Below are 8 crystals of space group R-3m. The columns give their Fermi velocity and maximum atomic spin moment. These values come from r2SCAN calculations in the unnamed plane-wave code. All structures had been relaxed with PBEsol before this step. The column for mean atomic mass needs no calculation. It follows directly from the formula.

| crystal | mean Fermi velocity (×10⁵ m/s) | mean atomic mass (u) | max. spin moment of an atom (μB) |
|---|---|---|---|
| MgFeO2 | 2.55 | 28 | 3.49 |
| MgCrO2 | 1.45 | 27 | 3.08 |
| ErNbC2 | 1.03 | 71 | 2.95 |
| CdCoO2 | 0.64 | 51 | 2.59 |
| NbCrN2 | 4.51 | 43 | 2.14 |
| CoPt | 4.50 | 127 | 2.07 |
| CoRu | 4.10 | 80 | 1.87 |
| NiPd | 4.91 | 83 | 1.02 |

- Crystals with a higher mean atomic mass mostly have a smaller maximum atomic spin moment. This is a tendency, not a strict rule.
- Compare ErNbC2 with NbCrN2. The mean atomic mass is higher for ErNbC2, at 71 u against 43 u. The maximum atomic spin moment of ErNbC2, 2.95 μB, is nevertheless larger than that of NbCrN2, 2.14 μB.
- The mean maximum atomic spin moment is 3.05 μB for the 3 crystals that contain oxygen. It is 2.01 μB for the others.